## Values of formation energy, density and volume per atom for crystals that contain oxygen

Calculated formation energy, density and volume per atom are given here for 13 crystals that contain oxygen. The method is SevenNet-l3i5+D3(BJ), and the program is SevenNet 0.13.0. No calculation enters the mean atomic mass. It is fixed by the composition.

```json
[
  {"crystal": "ZrHf2O6", "structure": "Immm", "formation energy (eV/atom)": -3.4868, "density (g/cm³)": 9.2, "mean atomic mass (u)": 60.5, "volume per atom (Å³)": 10.896},
  {"crystal": "Ba2HfO4", "structure": "I4/mmm", "formation energy (eV/atom)": -3.2570, "density (g/cm³)": 7.3, "mean atomic mass (u)": 73.9, "volume per atom (Å³)": 16.798},
  {"crystal": "HfTi3O8", "structure": "Immm", "formation energy (eV/atom)": -3.1680, "density (g/cm³)": 5.7, "mean atomic mass (u)": 37.5, "volume per atom (Å³)": 11.021},
  {"crystal": "ZrTi2O6", "structure": "Immm", "formation energy (eV/atom)": -2.9870, "density (g/cm³)": 5.3, "mean atomic mass (u)": 31.4, "volume per atom (Å³)": 9.888},
  {"crystal": "TaNbAl2O8", "structure": "Cm", "formation energy (eV/atom)": -2.8655, "density (g/cm³)": 5.3, "mean atomic mass (u)": 38.0, "volume per atom (Å³)": 11.989},
  {"crystal": "Sr2ZrSnO6", "structure": "P4mm", "formation energy (eV/atom)": -2.7978, "density (g/cm³)": 5.7, "mean atomic mass (u)": 48.1, "volume per atom (Å³)": 14.111},
  {"crystal": "BaTi2PbO6", "structure": "Amm2", "formation energy (eV/atom)": -2.7738, "density (g/cm³)": 6.9, "mean atomic mass (u)": 53.6, "volume per atom (Å³)": 12.868},
  {"crystal": "Ca2TiSnO6", "structure": "I4/m", "formation energy (eV/atom)": -2.7590, "density (g/cm³)": 4.7, "mean atomic mass (u)": 34.3, "volume per atom (Å³)": 11.997},
  {"crystal": "P2O5", "structure": "Fdd2", "formation energy (eV/atom)": -1.9761, "density (g/cm³)": 2.7, "mean atomic mass (u)": 20.3, "volume per atom (Å³)": 12.579},
  {"crystal": "In2O3", "structure": "R-3c", "formation energy (eV/atom)": -1.6446, "density (g/cm³)": 7.1, "mean atomic mass (u)": 55.5, "volume per atom (Å³)": 13.040},
  {"crystal": "YAgH4O4", "structure": "P2/m", "formation energy (eV/atom)": -1.4757, "density (g/cm³)": 4.2, "mean atomic mass (u)": 26.5, "volume per atom (Å³)": 10.589},
  {"crystal": "Sr3SiO", "structure": "Pnma", "formation energy (eV/atom)": -1.4106, "density (g/cm³)": 4.0, "mean atomic mass (u)": 61.4, "volume per atom (Å³)": 25.205},
  {"crystal": "Zn2CdO3", "structure": "Imm2", "formation energy (eV/atom)": -1.2892, "density (g/cm³)": 6.0, "mean atomic mass (u)": 48.5, "volume per atom (Å³)": 13.489}
]
```

In most pairs of crystals, the one with the higher density also has the higher mean atomic mass. The tendency fails for HfTi3O8 and Sr3SiO. The density is 5.7 g/cm³ for HfTi3O8 and 4.0 g/cm³ for Sr3SiO. The mean atomic mass is 37.5 u for HfTi3O8 and 61.4 u for Sr3SiO, so that of HfTi3O8 is lower. Density is mean atomic mass over volume per atom. The atoms of Sr3SiO are heavier than those of HfTi3O8. They also take up more room, 25.205 Å³ against 11.021 Å³. The larger volume makes Sr3SiO the less dense of the two. Split the table by whether the crystals contain hafnium. The 3 that do have a mean density of 7.4 g/cm³. The others have a mean of 5.2 g/cm³. Of the crystals in the table, ZrHf2O6 has the highest density, at 9.2 g/cm³. The lowest density belongs to P2O5, at 2.7 g/cm³.